Crystals of space group P-4m2 that contain oxygen: formation energy, band gap and net spin moment per atom

This table covers 9 crystals of space group P-4m2 that contain oxygen. Their formation energy, band gap and net spin moment per atom were calculated with PBE using GPAW 26.7.0.

| crystal | formation energy (eV/atom) | band gap (eV) | net moment per atom (μB) |
|---|---|---|---|
| HfVO4 | -2.67 | 0.0 | 0.17 |
| TiNbO4 | -2.65 | 0.0 | 0.16 |
| Zr2HfMoO8 | -2.94 | 0.4 | 0.17 |
| Hf2TiTaO8 | -3.00 | 0.0 | 0.05 |
| TiTaO4 | -2.67 | 0.0 | 0.15 |
| Zr2TiNbO8 | -3.00 | 0.0 | 0.03 |
| Ta2MoSiO8 | -2.00 | 0.0 | 0.26 |
| ZnCuO2 | -0.85 | 0.0 | 0.22 |
| NbVO4 | -2.35 | 0.0 | 0.33 |

A mean formation energy of -2.83 eV/atom holds for the 4 crystals that contain titanium. For the remaining crystals it is -2.16 eV/atom. A higher formation energy goes, on the whole, with a larger net spin moment per atom. ZnCuO2 runs against this tendency: its formation energy of -0.85 eV/atom is higher than that of NbVO4 (-2.35 eV/atom), yet its net spin moment per atom, 0.22 μB, is smaller than the 0.33 μB of NbVO4.